The surface energy, band gap and ionisation energy of 11 films that contain indium appear in the table that follows. They come from calculations with LDA, carried out in the unnamed plane-wave code.

```
crystal,crystal structure,film,surface energy (J/m²),band gap (eV),ionisation energy (eV)
ScInO3(11-20),R-3,10.7 Å,1.651,2.367,6.894
In4Se3(100),Pnnm,12.1 Å,0.468,0.162,4.519
In2S3(11-20),R-3,12.9 Å,0.497,0.999,6.722
In2SiS(11-20),R3m,8.5 Å,0.500,0.333,5.027
In4As3N(11-20),R3m,4.1 Å,0.414,1.480,5.484
Y2ScInN4(11-20),R-3m,8.3 Å,2.435,0.610,3.651
Al2InBSb4(11-20),R3m,8.4 Å,0.477,0.558,4.883
InCuPI(11-20),R3m,14.5 Å,0.531,0.802,5.087
GaInSbAs(11-20),R3m,4.3 Å,0.428,1.290,5.215
InGaZnO4(11-20),R3m,6.6 Å,1.286,1.667,6.596
InP(10-10),wurtzite,14.2 Å,0.690,0.888,5.279
```

No crystal in the table exceeds the surface energy of Y2ScInN4(11-20), which is 2.435 J/m², and none falls below that of In4As3N(11-20), which is 0.414 J/m². Setting the band gap against the surface energy, we find no consistent pattern in these crystals.